We calculated the minimum direct gap and effective electron mass of 14 crystals that contain germanium with rSCAN, running VASP, and the values are set out in the table below. All structures used here had first been relaxed with PBEsol. The column with the mean atomic mass did not come from the calculations but from the formulas.

```
crystal,structure,mean atomic mass (u),minimum direct gap (eV),electron mass (mₑ)
Si7GeC8,R3m,22.8,3.311,0.462
CaLiGeHO4,P2_1,23.1,4.778,0.477
SiGeO4,C2,27.5,4.800,0.605
SiGe3O8,P2/m,31.2,2.795,0.301
MgGeN2,R3m,31.2,0.571,0.154
ZrTiGe2O6,Fm-3m,38.0,2.022,0.292
Zr3GeO8,Pmm2,39.5,2.623,0.513
ZnGeN2,R-3m,41.5,1.530,0.353
Zr2HfGeO8,P2/m,46.8,2.315,0.658
Ge3Sn3N8,R-3m,49.0,0.924,0.157
HfGeO4,Cmmm,52.5,2.233,0.366
Hf3Ge3N8,P-6,61.8,2.080,0.335
Sr4GeTe4Se,R3m,101.2,1.306,0.288
Ba4GeTe4Se,R3m,121.1,1.008,0.363
```

The largest effective electron mass in the table was that of Zr2HfGeO8, 0.658 mₑ, and the smallest was that of MgGeN2, 0.154 mₑ. Where the effective electron mass was larger, the minimum direct gap was mostly larger too.

This did not hold for Zr2HfGeO8 and Si7GeC8. The effective electron mass of Zr2HfGeO8 was larger (0.658 mₑ against 0.462 mₑ), while its minimum direct gap was smaller (2.315 eV against 3.311 eV). HfGeO4 and SiGe3O8 also ran against the tendency. HfGeO4 had the larger effective electron mass, 0.366 mₑ against 0.301 mₑ, but its minimum direct gap was smaller, 2.233 eV compared with 2.795 eV. Averaged over the 4 crystals that contain nitrogen, the effective electron mass came to 0.250 mₑ, against 0.432 mₑ for the remaining crystals.

These calculations said nothing about whether all the crystals could actually be made, and several existed only on paper.